### Effective hole mass, effective electron mass and minimum direct gap in crystals that contain antimony

Calculations with PBEsol in FLEUR provide the effective hole mass, effective electron mass and minimum direct gap of the 15 crystals that contain antimony compiled below. The crystal structures had been relaxed beforehand with r2SCAN. The mean atomic mass follows from the formula alone and was not calculated.

```
crystal                mean atomic mass (u)  hole mass (mₑ)  electron mass (mₑ)  minimum direct gap (eV)
LiSbS2 (P3m1)                          48.2            0.16                0.84                     0.92
Li2ScSbS4 (C2/m)                       38.6            0.58                0.83                     1.37
TlSbO3 (R-3)                           74.8            0.87                0.76                     2.56
RbLi2Sb (Heusler)                      55.3            0.22                0.42                     1.36
CsLi2Sb (Heusler)                      67.1            0.21                0.38                     1.19
CsMgSb (P4/nmm)                        93.0            0.51                0.29                     0.88
Li3Sb (P6_3/mmc)                       35.6            0.43                0.28                     1.76
Sr4Sb2O (I4/mmm)                       87.1            0.26                0.21                     1.06
RbMgSb (P4/nmm)                        77.2            0.49                0.17                     1.13
NaSrSb (half-Heusler)                  77.5            3.34                0.17                     1.55
Al2SbAs (P-4m2)                        62.7            0.18                0.12                     0.62
AlGaSbAs (R3m)                         73.3            0.10                0.07                     0.35
Na3Sb (P6_3/mmc)                       47.7            0.18                0.06                     0.41
InAlSb2 (P3m1)                         96.3            0.07                0.03                     0.30
InAlSb2 (R3m)                          96.3            0.06                0.03                     0.31
```

The data show a tendency for the minimum direct gap to be larger in crystals whose effective hole mass is larger. The tendency does not hold for CsMgSb relative to RbLi2Sb: with 0.51 mₑ against 0.22 mₑ, CsMgSb has the larger effective hole mass, but its minimum direct gap of 0.88 eV is smaller than that of RbLi2Sb, 1.36 eV.